## Computed band gaps of crystals that contain oxygen

Here 8 crystals that contain oxygen are listed with band gaps. These values were calculated in VASP with PBEsol+D3(BJ). The crystal structures had been relaxed beforehand with PBE. The column of mean atomic mass needs no calculation. The formula fixes it.

| crystal | structure | band gap (eV) | mean atomic mass (u) |
|---|---|---|---|
| La2CuO4 | I4/mmm | 0.00 | 58 |
| ZnSnO3 | R-3 | 1.23 | 46 |
| MgZn4SnO6 | P3m1 | 0.15 | 42 |
| Zn3Cu2O5 | R3m | 0.00 | 40 |
| SiGe2Sn3O12 | P2 | 2.28 | 40 |
| AlInO3 | Cc | 2.20 | 38 |
| Si2GeSn3O12 | P2 | 1.88 | 38 |
| Ga2O3 | R-3c | 2.33 | 37 |

The table shows a tendency. As the mean atomic mass grows, the band gap mostly falls. One exception is ZnSnO3. Its mean atomic mass of 46 u exceeds the 40 u of Zn3Cu2O5. Its band gap, 1.23 eV, is nevertheless larger than the 0.00 eV of Zn3Cu2O5. The 3 crystals that contain zinc have a mean band gap of 0.46 eV. For the others the mean is 1.74 eV.